We calculated the band gap, mean nearest-neighbour distance and density of 12 crystals of space group Cmmm with revTPSS, using VASP 6.6.1, and collected the results in the table below.

| crystal | band gap (eV) | mean nearest-neighbour distance (Å) | density (g/cm³) |
|---|---|---|---|
| HfSiO4 | 1.89 | 1.85 | 7.333 |
| TaAl | 0.00 | 2.80 | 10.533 |
| ZrSiO4 | 1.46 | 1.86 | 4.865 |
| WMo | 0.00 | 2.73 | 14.818 |
| YIn3N4 | 0.00 | 2.34 | 7.670 |
| HfSnO4 | 2.41 | 2.08 | 8.024 |
| MgZnO2 | 1.97 | 1.96 | 4.029 |
| CaGe2 | 0.00 | 2.71 | 4.474 |
| TaCo2Mo | 0.00 | 2.63 | 12.484 |
| YAl3N4 | 1.64 | 2.09 | 4.668 |
| Ti3TaW4 | 0.00 | 2.70 | 13.796 |
| ZrHfO4 | 3.74 | 2.09 | 7.237 |

The largest mean nearest-neighbour distance in the table belongs to TaAl (2.80 Å), and the smallest to HfSiO4 (1.85 Å). Crystals with a larger mean nearest-neighbour distance tend to have a smaller band gap, though not in every case.

For ZrHfO4 against ZrSiO4 it works the other way: the larger mean nearest-neighbour distance belongs to ZrHfO4 (2.09 Å against 1.86 Å), but the band gap of ZrHfO4 is larger (3.74 eV against 1.46 eV). The same happens with HfSnO4 and HfSiO4. The mean nearest-neighbour distance of HfSnO4, at 2.08 Å, is larger than the 1.85 Å of HfSiO4, but the band gap of HfSnO4 is larger, at 2.41 eV against 1.89 eV.